Computed elastic constant C11, c-axis thermal expansion coefficient at 300 K, volume per atom and Young's modulus of selected crystals of space group P4/nmm

The data set contains 8 crystals of space group P4/nmm. For each, the elastic constant C11, c-axis thermal expansion coefficient at 300 K, volume per atom and Young's modulus were calculated with PET-OMAD-S, using UPET.

```
crystal  C11 (GPa)  c-axis thermal expansion coefficient at 300 K (×10⁻⁶/K)  volume per atom (Å³)  Young's modulus (GPa)
KLiTe        38.80                                                     60.5                29.021                   30.1
RbLiSe       46.50                                                     15.3                25.785                   35.9
KLiSe        48.69                                                     39.2                23.770                   38.2
KLiS         55.12                                                     32.2                20.977                   45.0
HfSnSe      162.67                                                      5.7                21.068                  131.0
TaSiAs      242.19                                                      7.2                15.841                  237.9
HfSiS       243.32                                                      6.3                16.208                  215.1
ZrSiO       308.88                                                     10.9                12.988                  273.7
```

Across the table, the c-axis thermal expansion coefficient at 300 K mostly falls as the elastic constant C11 rises, though not in every case. The tendency does not hold for ZrSiO and HfSnSe. Although the elastic constant C11 of ZrSiO is higher (308.88 GPa compared with 162.67 GPa), its c-axis thermal expansion coefficient at 300 K, 10.9 ×10⁻⁶/K, is larger than that of HfSnSe, 5.7 ×10⁻⁶/K.

KLiTe shows the largest c-axis thermal expansion coefficient at 300 K in the set, 60.5 ×10⁻⁶/K, while HfSnSe shows the smallest, 5.7 ×10⁻⁶/K. The c-axis thermal expansion coefficient at 300 K rises steadily down the group in the series KLiS 32.2 ×10⁻⁶/K, KLiSe 39.2 ×10⁻⁶/K, KLiTe 60.5 ×10⁻⁶/K.